**Calculated electron affinity, ionisation energy and minimum direct gap across films with (110) faces**

This table gives the electron affinity, ionisation energy and minimum direct gap of 6 films with (110) faces. Every value was computed with PW91 using VASP. All crystal structures had been relaxed with PBE before these calculations.

```
crystal,crystal structure,film,electron affinity (eV),ionisation energy (eV),minimum direct gap (eV)
ZrO2(110),I4_1/amd,7.1 Å,2.73,5.96,3.230
MgCdO2(110),P4/mmm,11.5 Å,3.86,4.26,1.880
GeSn(110),zinc blende,"6.6 Å, H-capped",3.88,4.73,0.953
CdS(110),zinc blende,4.2 Å,3.95,6.05,2.094
GaAgSe2(110),I-42d,8.6 Å,4.44,5.73,1.325
NbBO4(110),I4_1/amd,8.9 Å,5.32,7.94,2.616
```

Across the table, ionisation energy mostly increases along with minimum direct gap, so a larger minimum direct gap tends to mean a higher ionisation energy. Consider ZrO2(110) and CdS(110). Although the minimum direct gap of ZrO2(110) is larger (3.230 eV against 2.094 eV), its ionisation energy is lower: 5.96 eV against 6.05 eV. ZrO2(110) has the largest minimum direct gap in the table, at 3.230 eV, and GeSn(110) the smallest, at 0.953 eV.